## Longitudinal speed of sound, elastic constant C11 and entropy at 298 K of crystals of space group Fd-3m

Calculations with PET-OMAD-S in UPET provide the longitudinal speed of sound, elastic constant C11 and entropy at 298 K of 9 crystals of space group Fd-3m, which are given in the table below.

```
crystal  longitudinal speed of sound (km/s)  C11 (GPa)  entropy at 298 K (J/(K·mol of atoms))
LiGa                                    4.3       61.6                                   29.6
HfS2                                    3.7       73.0                                   30.8
ZrS2                                    4.6       69.5                                   29.0
LiAl                                    7.1       68.5                                   23.1
LiZn                                    4.4       63.0                                   28.8
NbW                                     4.7      317.3                                   33.3
TaW                                     4.2      318.6                                   36.1
SnS2                                    4.3       69.3                                   29.7
VW                                      4.8      327.4                                   29.7
```

On the whole, the crystals with the higher entropy at 298 K are also those with the higher elastic constant C11. Compare LiGa with LiAl. The entropy at 298 K is higher for LiGa (29.6 J/(K·mol of atoms), against 23.1 J/(K·mol of atoms)), while the elastic constant C11 of LiGa is lower (61.6 GPa, against 68.5 GPa). LiGa and VW have nearly the same entropy at 298 K (29.6 J/(K·mol of atoms) and 29.7 J/(K·mol of atoms)) but clearly different elastic constants C11: 61.6 GPa and 327.4 GPa.